**Table of volume per atom and density for crystals of space group P4mm that contain sulfur**

We calculated the volume per atom and density of 8 crystals of space group P4mm that contain sulfur with PBE, using VASP 6.6.1, and collected the results in the table below. The mean atomic mass in the table comes straight from the formula, not from the calculations. Volumes from PBE tend to come out a little larger than measured ones, which makes the densities a little too low.

| crystal | mean atomic mass (u) | volume per atom (Å³) | density (g/cm³) |
|---|---|---|---|
| BeS | 20.54 | 17.51 | 1.9 |
| BeAlS3 | 26.43 | 23.78 | 1.8 |
| S | 32.06 | 27.03 | 2.0 |
| NbVS3 | 48.01 | 25.75 | 3.1 |
| Ga2SeS3 | 52.43 | 22.08 | 3.9 |
| Sb3S5 | 65.70 | 31.64 | 3.4 |
| Cd2S | 85.63 | 34.13 | 4.2 |
| ScSb3S | 88.46 | 32.36 | 4.5 |

Looking at the volume per atom, Cd2S comes out on top with 34.13 Å³, and BeS comes last with 17.51 Å³. As a rule of thumb for this table, the higher the mean atomic mass, the larger the volume per atom, although the trend is not strict. For Ga2SeS3 against S it works the other way: the higher mean atomic mass belongs to Ga2SeS3 (52.43 u against 32.06 u), but the volume per atom of Ga2SeS3 is smaller (22.08 Å³ against 27.03 Å³).